### Density of states near the Fermi level and work function of films that contain aluminium

This table covers 16 films that contain aluminium. Its columns give the density of states near the Fermi level and work function, computed with rSCAN using GPAW. The atoms were not relaxed in these runs. That step had been done before, with PBEsol.

<table>
<tr><th>crystal</th><th>crystal structure</th><th>film</th><th>DOS within 0.2 eV of the Fermi level (states/eV per atom)</th><th>work function (eV)</th></tr>
<tr><td>Al3Pt2(10-10)</td><td>P-3m1</td><td>3.6 Å</td><td>0.56</td><td>4.70</td></tr>
<tr><td>TiAl4Ni(010)</td><td>Amm2</td><td>7.8 Å</td><td>0.54</td><td>4.35</td></tr>
<tr><td>AlWAs(110)</td><td>I4mm</td><td>11.6 Å</td><td>0.50</td><td>4.09</td></tr>
<tr><td>Al3Ga2(010)</td><td>Immm</td><td>10.3 Å</td><td>0.43</td><td>4.37</td></tr>
<tr><td>Al2CuIr(110)</td><td>–</td><td>8 Å, Al at the surface</td><td>0.40</td><td>4.93</td></tr>
<tr><td>Al4Cu(110)</td><td>Immm</td><td>9.0 Å</td><td>0.37</td><td>4.02</td></tr>
<tr><td>NbAl2Ru(100)</td><td>I-4m2</td><td>7.9 Å</td><td>0.37</td><td>4.48</td></tr>
<tr><td>Li2AlAg(110)</td><td>F-43m</td><td>11.0 Å</td><td>0.36</td><td>3.93</td></tr>
<tr><td>Al2Cu(110)</td><td>antifluorite</td><td>10.1 Å</td><td>0.32</td><td>4.65</td></tr>
<tr><td>Al3Cu(10-10)</td><td>P-3m1</td><td>9.7 Å</td><td>0.30</td><td>4.15</td></tr>
<tr><td>Li3Al2(10-11)</td><td>–</td><td>11 Å, Li at the surface</td><td>0.28</td><td>3.39</td></tr>
<tr><td>Al3Rh(111)</td><td>Cu3Au type</td><td>17.7 Å</td><td>0.25</td><td>4.40</td></tr>
<tr><td>Li9Al4(001)</td><td>P-1</td><td>15.4 Å</td><td>0.24</td><td>2.97</td></tr>
<tr><td>AlWN2(11-20)</td><td>P3m1</td><td>4.5 Å</td><td>0.22</td><td>3.34</td></tr>
<tr><td>Li7Al6Cd2(10-11)</td><td>–</td><td>11 Å, Cd at the surface</td><td>0.22</td><td>4.21</td></tr>
<tr><td>AlB2(11-20)</td><td>P6/mmm</td><td>7.5 Å</td><td>0.16</td><td>4.98</td></tr>
</table>

In the table, AlB2(11-20) has the largest work function. That value is 4.98 eV. At the other end sits Li9Al4(001), with 2.97 eV. Now compare the density of states near the Fermi level with the work function. In this table there is no clear relation between them. Group the crystals. The 4 that contain lithium have a mean work function of 3.62 eV. The remaining ones have a mean of 4.37 eV.